**Calculated density of states near the Fermi level, maximum atomic spin moment and degree of spin polarisation near the Fermi level of crystals of three elements**

For a first look at crystals of three elements, the table shows the density of states near the Fermi level, maximum atomic spin moment and degree of spin polarisation near the Fermi level of 11 of them, as calculated with PW91 in SIESTA. A different method, PBE, was used earlier to relax the crystal structures. The mean atomic mass is worked out from the formula, not from the calculations.

| crystal | structure | DOS within 0.2 eV of the Fermi level (states/eV per atom) | max. spin moment of an atom (μB) | mean atomic mass (u) | degree of spin polarisation (%) |
|---|---|---|---|---|---|
| MnFePt2 | Pmmm | 0.742 | 3.87 | 125.2 | 47.71 |
| Mn2CoPd | P4/mmm | 0.433 | 3.67 | 68.8 | 65.43 |
| MnMoN2 | P-6m2 | 0.570 | 2.84 | 44.7 | 47.44 |
| TiCrCo4 | F-43m | 1.343 | 2.80 | 55.9 | 24.95 |
| MnFe6Pt | Cmmm | 0.863 | 2.62 | 73.1 | 11.44 |
| ScFeRh | Imma | 0.794 | 2.38 | 67.9 | 0.31 |
| La2CoO4 | I4/mmm | 0.469 | 1.81 | 57.2 | 66.26 |
| ZnCo3C | Pm-3m | 0.787 | 0.40 | 50.8 | 59.86 |
| Ba2CuS3 | P-6 | 0.678 | 0.31 | 72.4 | 35.62 |
| Al5Co4Ni | P4/m | 0.560 | 0.25 | 42.9 | 26.16 |
| Ba2CuSe3 | P-6 | 0.796 | 0.25 | 95.9 | 18.67 |

Crystals with a higher degree of spin polarisation near the Fermi level mostly have a lower density of states near the Fermi level. ZnCo3C and Al5Co4Ni go against this. With 59.86 %, ZnCo3C has the higher degree of spin polarisation near the Fermi level (for Al5Co4Ni it is 26.16 %), but the density of states near the Fermi level of ZnCo3C, 0.787 states/eV per atom, is higher than that of Al5Co4Ni, 0.560 states/eV per atom. We find the same kind of exception for TiCrCo4 and ScFeRh. With 24.95 %, TiCrCo4 has the higher degree of spin polarisation near the Fermi level, while ScFeRh has 0.31 %. The density of states near the Fermi level of TiCrCo4, however, is higher: 1.343 states/eV per atom against 0.794 states/eV per atom for ScFeRh. On average, the degree of spin polarisation near the Fermi level is 19.82 % for the 3 crystals that contain iron and 43.05 % for the remaining ones.